Table of maximum atomic spin moment and mean nearest-neighbour distance for films that contain lanthanum

The table below lists the maximum atomic spin moment and mean nearest-neighbour distance of 8 films that contain lanthanum, calculated with PBEsol in the unnamed plane-wave code.

| crystal | crystal structure | film | max. spin moment of an atom (μB) | mean nearest-neighbour distance (Å) |
|---|---|---|---|---|
| LaPrMn2As2(100) | – | 8 Å, Pr at the surface | 2.1 | 2.5078 |
| LaMnAs(100) | – | 8 Å, La at the surface | 1.8 | 2.5208 |
| La2Co3(110) | Cmce | 4.3 Å | 1.6 | 2.5524 |
| LaMnSi2(001) | Cmcm | 8.0 Å | 2.6 | 2.5104 |
| LaYFe2Si2(100) | – | 8 Å, Y at the surface | 1.4 | 2.3963 |
| LaYMn2As2(100) | – | 8 Å, Y at the surface | 1.7 | 2.5023 |
| LaGdO3(11-20) | – | 7 Å, La at the surface | 6.8 | 2.2622 |
| La2CoCuO6(11-20) | R-3 | 8.2 Å | 1.9 | 1.9587 |

Of all the crystals listed, LaGdO3(11-20) comes out with the largest maximum atomic spin moment (6.8 μB), while LaYFe2Si2(100) has the smallest (1.4 μB). The maximum atomic spin moment does not follow the mean nearest-neighbour distance in any clear way here.